Crystals that contain indium compared by mean nearest-neighbour distance and bulk modulus

For 13 crystals that contain indium, the table gives the mean nearest-neighbour distance and bulk modulus that PET-OMAD-S calculations in UPET yield.

| crystal | structure | mean nearest-neighbour distance (Å) | bulk modulus (GPa) |
|---|---|---|---|
| TaVIn2O8 | Amm2 | 1.83 | 75.44 |
| MgAl3InCdS8 | R3m | 2.44 | 79.26 |
| AlInCu2Se4 | I-4 | 2.42 | 64.61 |
| Ga3In3Sb5P | Cm | 2.60 | 47.61 |
| In6Sb4AsP | P3m1 | 2.70 | 45.73 |
| GaInB6P4N4 | Cm | 1.69 | 135.92 |
| AlIn3As4 | P3m1 | 2.57 | 55.55 |
| In5Bi2AsP2 | Cm | 2.63 | 46.81 |
| AlIn3As4 | P-43m | 2.54 | 56.99 |
| GaIn3As4 | P-4m2 | 2.58 | 53.55 |
| InMo6As | Pm-3 | 2.53 | 234.02 |
| AlInTl2Se4 | I-42m | 2.67 | 29.63 |
| In4PN3 | P-43m | 2.23 | 107.21 |

The mean nearest-neighbour distance and the bulk modulus tend to move in opposite directions: a larger mean nearest-neighbour distance usually comes with a lower bulk modulus. The tendency does not hold for InMo6As and TaVIn2O8. Although InMo6As has a larger mean nearest-neighbour distance (2.53 Å against 1.83 Å), its bulk modulus is higher than that of TaVIn2O8 (234.02 GPa against 75.44 GPa). Of all entries, In6Sb4AsP has the largest mean nearest-neighbour distance, at 2.70 Å, and GaInB6P4N4 the smallest mean nearest-neighbour distance, at 1.69 Å. With 2.54 Å and 2.53 Å, AlIn3As4 (P-43m) and InMo6As almost match in mean nearest-neighbour distance, yet they reach a bulk modulus of 56.99 GPa and 234.02 GPa.